### Computed ionisation energy and minimum direct gap of single layers

The table below lists the ionisation energy and minimum direct gap of 17 single layers. I calculated all values with HSE06 in VASP 6.6.1. All structures come from an earlier relaxation with rev-vdW-DF2.

\begin{tabular}{lrr}
\hline
crystal & ionisation energy (eV) & minimum direct gap (eV) \\
\hline
WSe2 & 5.5 & 2.221 \\
BAs & 5.2 & 1.194 \\
BN & 6.6 & 6.118 \\
BSb & 4.7 & 0.595 \\
In2SbCl & 5.0 & 1.715 \\
NiO2 & 9.8 & 3.188 \\
GeS & 5.4 & 2.533 \\
BP & 5.4 & 1.381 \\
PbSb2Te4 & 5.4 & 1.318 \\
SnSe & 4.6 & 1.487 \\
GePbPBr & 5.5 & 1.519 \\
MoTe2 & 5.2 & 1.632 \\
B3P2N & 4.7 & 1.528 \\
CdBr2 & 8.1 & 4.515 \\
WMoTe4 & 5.1 & 1.580 \\
CoIrCl6 & 7.4 & 2.589 \\
CdPSe3 & 6.3 & 2.653 \\
\hline
\end{tabular}

On the whole, the ionisation energy is higher where the minimum direct gap is larger, though not in every case. In2SbCl and BP go against this: with 1.715 eV against 1.381 eV, In2SbCl has the larger minimum direct gap, while its ionisation energy (5.0 eV) is lower than that of BP (5.4 eV).